**A table of surface energy and ionisation energy for films that contain sulfur**

The table lists surface energy and ionisation energy for 12 films that contain sulfur. All values were obtained from PBE calculations in the unnamed plane-wave code.

```
crystal            crystal structure    film  surface energy (J/m²)  ionisation energy (eV)
Mg2Hg2SeS3(11-20)                R3m   4.2 Å                  0.208                   6.038
ZrSO(100)                     P4/nmm   9.0 Å                  0.732                   5.936
Mg3HgSeS3(11-20)                P3m1   6.2 Å                  0.427                   5.888
Hg3TeS2(11-20)                  P3m1   4.4 Å                  0.055                   5.417
TaAgS3(110)                     Cmcm   6.6 Å                  0.670                   5.391
RuS2(001)                       Pnnm  19.8 Å                  1.393                   4.947
Al2CS(11-20)                     R3m  13.8 Å                  1.134                   4.730
In2CS(11-20)                     R3m   9.6 Å                  0.732                   4.718
CuAsS(100)                      Pnma  11.4 Å                  0.328                   4.393
Pb6Te2SeS3(110)                 P2/m   3.8 Å                  0.379                   4.204
SnPb4Te2S3(010)                 I4mm   9.3 Å                  0.130                   4.090
LaAgSO(100)                   P4/nmm  12.3 Å                  0.774                   4.030
```

In this set, ionisation energy and surface energy appear unrelated.